**Worked example: volume per atom and density of crystals that contain oxygen**

In the table that follows, each of 10 crystals that contain oxygen is listed with its volume per atom and density, as calculated in GPAW 26.7.0 with SCAN.

```
crystal,volume per atom (Å³),density (g/cm³)
BaTaO3 (cubic perovskite),13.69,8.888
LaScO3 (P3m1),13.87,5.553
KPO3 (R3m),16.44,2.385
TaPbNO2 (P4/mmm),13.24,10.886
LiAlO2 (P3m1),9.98,2.741
LiNiO2 (R-3m),8.38,4.834
HfSiGePbO8 (P-1),10.79,7.882
KNbO3 (cubic perovskite),12.63,4.734
Si3GeO8 (C2),14.14,2.788
CsNbO3 (P4mm),17.79,5.112
```

Sorting the crystals by density leaves the volume per atom scattered, so within this table the two are not clearly related. Dividing the mean atomic mass, in u, by the volume per atom, in Å³, and multiplying by 1.6605 gives the density in g/cm³. Of all the crystals in the table, TaPbNO2 has the highest density, 10.886 g/cm³, and KPO3 the lowest, 2.385 g/cm³.